Table of density and mean nearest-neighbour distance for crystals of space group Cm

Calculations with PET-OMat-S+D3(BJ) in UPET give the density and mean nearest-neighbour distance of the 9 crystals of space group Cm shown in the table. Note on the columns: the mean atomic mass is obtained from the formula, not from the calculations.

```
crystal        density (g/cm³)  mean atomic mass (u)  mean nearest-neighbour distance (Å)
WMo2Te3Se3                 8.4                 110.6                                 2.60
WMoSeS3                    6.9                  75.8                                 2.42
Sn4Se7S                    5.8                  88.3                                 2.69
Zn4TeSe3                   5.4                  78.3                                 2.48
AlGaIn2Sb2As2              5.2                  90.0                                 2.56
Ga2In4As3P3                5.1                  76.4                                 2.49
YSc3AlN5                   4.7                  32.1                                 2.15
Y2VInO7                    4.4                  41.4                                 1.93
Y2VGaO7                    4.3                  37.3                                 1.86
```

Reading down the density column, the highest value is that of WMo2Te3Se3, 8.4 g/cm³, and the lowest value is that of Y2VGaO7, 4.3 g/cm³. The mean nearest-neighbour distance and the density tend to rise together: where the mean nearest-neighbour distance is larger, the density is usually higher too. The trend does not hold for every pair. AlGaIn2Sb2As2 has the larger mean nearest-neighbour distance (2.56 Å against 2.42 Å), yet its density is lower than that of WMoSeS3 (5.2 g/cm³ against 6.9 g/cm³). Averaged over the 4 crystals that contain selenium, the density is 6.6 g/cm³, compared with 4.7 g/cm³ for the remaining crystals.